**Table of Poisson's ratio, mean nearest-neighbour distance, shear modulus and elastic constant C44: crystals that contain lithium**

The Poisson's ratio, mean nearest-neighbour distance, shear modulus and elastic constant C44 below were calculated for 8 crystals that contain lithium with PET-OMAD-S, using UPET.

```
crystal	structure	Poisson's ratio	mean nearest-neighbour distance (Å)	shear modulus (GPa)	C44 (GPa)
Na2Li4HgPb	P4/mmm	0.2971	2.973	9.9	14.55
Li3Au	Fm-3m	0.3520	2.691	12.1	28.75
RbLiS	P4/nmm	0.2265	2.777	17.5	13.78
Li2GaRh	F-43m	0.3178	2.559	37.1	61.65
LiAl2Pd	Heusler	0.3073	2.619	45.4	89.63
LiCu2Si	Heusler	0.3003	2.460	49.9	95.74
LiAl2Pt	Heusler	0.3181	2.614	50.1	99.41
LiPd3	Cu3Au type	0.3365	2.697	53.3	84.58
```

- By and large, the crystals with the higher elastic constant C44 are those with the smaller mean nearest-neighbour distance.
- Compare LiAl2Pd with Li2GaRh. With 89.63 GPa, LiAl2Pd has the higher elastic constant C44 (against 61.65 GPa), yet its mean nearest-neighbour distance of 2.619 Å is larger than the 2.559 Å of Li2GaRh.
- Mean nearest-neighbour distance ranges from 2.460 Å for LiCu2Si to 2.973 Å for Na2Li4HgPb.